Table: density of states near the Fermi level and substitution energy of point defects in crystals that contain carbon

The table lists density of states near the Fermi level and substitution energy for 8 point defects in crystals that contain carbon. All values were calculated with PBE in Quantum ESPRESSO.

| crystal | crystal structure | defect | DOS within 0.4 eV of the Fermi level (states/eV per atom) | substitution energy (eV) |
|---|---|---|---|---|
| Nb2AlC | R-3m | N-doped, cell of 28 atoms | 0.6 | -0.6 |
| NbMoCN | P3m1 | Cl-doped, cell of 36 atoms | 0.4 | 4.2 |
| Ti4CN3 | P4/mmm | B-doped, cell of 32 atoms | 0.3 | 2.5 |
| GePb2C | R3m | B-doped, cell of 28 atoms | 0.3 | -1.3 |
| YCI | – | Te-doped, sheet, cell of 24 atoms | 0.3 | 1.1 |
| Si3C | P-4m2 | Co-doped, cell of 32 atoms | 0.2 | -0.7 |
| HfC | rock salt | P-doped, cell of 32 atoms | 0.2 | 0.5 |
| Si6GeC5 | Cm | N-doped, cell of 24 atoms | 0.1 | 0.1 |

The substitution energy ranges from -1.3 eV for B-doped GePb2C to 4.2 eV for Cl-doped NbMoCN. In this table, substitution energy and density of states near the Fermi level show no clear relation.